### Effective electron mass and minimum direct gap for a set of crystals of four elements

We consider here 9 crystals of four elements, whose effective electron mass and minimum direct gap were computed with revTPSS in VASP and are listed in the table that follows. The calculations start from structures that had been relaxed with r2SCAN.

```
crystal     structure  electron mass (mₑ)  minimum direct gap (eV)
NaCa4AsO3       P-6m2                 0.3                     1.11
Hg2SiH2O5        Imm2                 0.3                     1.25
Sc2Ga2InN5        R3m                 0.3                     1.35
K2TaSbO6       P4/mmm                 0.2                     1.70
Li2TaBiO6          R3                 0.7                     2.02
La3GeN3O2        Fmm2                 0.8                     2.04
Ba3HfTi2O9       Cmmm                 0.7                     2.30
WSi2GeO8         P3m1                 1.7                     2.60
ZrSi2GeO8       I-42m                 0.4                     3.79
```

Taken as a whole, the table shows the effective electron mass increasing with the minimum direct gap, albeit not in every case. The tendency does not hold for ZrSi2GeO8 and La3GeN3O2. Although the minimum direct gap of ZrSi2GeO8 is larger (3.79 eV as against 2.04 eV), its effective electron mass of 0.4 mₑ is smaller than the 0.8 mₑ of La3GeN3O2. Of the crystals in the table, ZrSi2GeO8 has the largest minimum direct gap, at 3.79 eV, and NaCa4AsO3 the smallest, at 1.11 eV. Calculations of this kind do not reveal whether all of these crystals can actually be made, and some of them exist only on paper.